**Results for arsenic-doped crystals that contain carbon: substitution energy, distance to the site's neighbours and change in volume per atom**

For 7 arsenic-doped crystals that contain carbon, the table gives the substitution energy, distance to the site's neighbours and change in volume per atom calculated with PBE in the unnamed code.

| crystal | crystal structure | defect | substitution energy (eV) | mean distance to neighbours (Å) | change in volume (%) |
|---|---|---|---|---|---|
| ZnSiCS | R3m | As-doped, cell of 28 atoms | -1.39 | 2.29 | 10.01 |
| Si2GeC | P6_3mc | As-doped, cell of 32 atoms | -0.54 | 2.44 | 5.76 |
| Si6GeC5 | Cm | As-doped, cell of 36 atoms | 1.49 | 1.98 | 4.16 |
| Si5C | C2/m | As-doped, cell of 36 atoms | -0.72 | 2.15 | 4.16 |
| TiSiC2 | Cm | As-doped, cell of 40 atoms | 2.30 | 2.33 | 3.27 |
| TaSiC2 | P3m1 | As-doped, cell of 48 atoms | 1.49 | 2.25 | 2.66 |
| Ge3C5 | P-43m | As-doped, cell of 64 atoms | 1.80 | 1.96 | 0.23 |

Crystals with a larger change in volume per atom mostly have a lower substitution energy. Not every pair follows this. For As-doped Si2GeC, the change in volume per atom is larger than for As-doped Si5C (5.76 % against 4.16 %), but the substitution energy is higher (-0.54 eV against -0.72 eV). The highest substitution energy in the table belongs to As-doped TiSiC2 (2.30 eV), the lowest to As-doped ZnSiCS (-1.39 eV).